# Calculated density of states near the Fermi level, volume per atom and density of crystals of four elements

Using rev-vdW-DF2 in VASP, we calculated the density of states near the Fermi level, volume per atom and density of 16 crystals of four elements, and the results are collected in the table below. The mean atomic mass needs no calculation of this kind, as it follows from the formula alone.

| crystal | DOS within 0.2 eV of the Fermi level (states/eV per atom) | volume per atom (Å³) | density (g/cm³) | mean atomic mass (u) |
|---|---|---|---|---|
| InAgB2C2 (P-3m1) | 0.2 | 11.24 | 6.6 | 45 |
| InB3As2N2 (P3m1) | 0.1 | 12.58 | 5.4 | 41 |
| Zr2Si3GeC4 (P3m1) | 0.2 | 13.76 | 4.7 | 39 |
| CrMoN3F3 (Cm) | 0.2 | 14.60 | 3.5 | 31 |
| FeBiSO2 (Pmm2) | 0.5 | 15.23 | 7.2 | 66 |
| TaSiSnC (R3m) | 0.5 | 16.27 | 8.7 | 85 |
| Si3Ge2PbC2 (P3m1) | 0.2 | 16.58 | 5.8 | 58 |
| TiWP2Cl2 (P-6m2) | 0.8 | 17.28 | 5.8 | 61 |
| AlTlPN (P3m1) | 0.5 | 17.72 | 6.5 | 69 |
| InBSbN (Pmm2) | 0.3 | 18.82 | 5.8 | 65 |
| V2TeSeS2 (P3m1) | 0.5 | 19.85 | 5.2 | 62 |
| TaWSe2S2 (P3m1) | 0.4 | 19.94 | 8.1 | 98 |
| ZnPbSeS (Amm2) | 0.3 | 23.64 | 6.7 | 96 |
| TiTaTe3Se (P3m1) | 0.7 | 25.92 | 7.4 | 115 |
| HfTaSnTe6 (P3m1) | 0.6 | 29.69 | 7.7 | 138 |
| Mo2GePbTe6 (R3) | 0.5 | 29.84 | 6.9 | 124 |

Where the mean atomic mass is higher, the density is usually higher as well. The comparison of Mo2GePbTe6 with TaSiSnC goes against the trend. With 124 u to 85 u, Mo2GePbTe6 has the higher mean atomic mass, but with 6.9 g/cm³ to 8.7 g/cm³, its density is the lower of the two. Because density is the mean atomic mass divided by the volume per atom, a looser packing can cancel out heavier atoms. That is what happens with Mo2GePbTe6: its volume per atom is 29.84 Å³, against 16.27 Å³ for TaSiSnC, so it is the less dense crystal. InBSbN and InAgB2C2 break the pattern too: InBSbN has the higher mean atomic mass (65 u against 45 u), yet its density, at 5.8 g/cm³, is lower than that of InAgB2C2 (6.6 g/cm³). One might expect the crystal with heavier atoms to be denser, but InBSbN is less dense than InAgB2C2. Its atoms occupy 18.82 Å³ each, against 11.24 Å³, and since density is mass per volume, that difference decides the matter.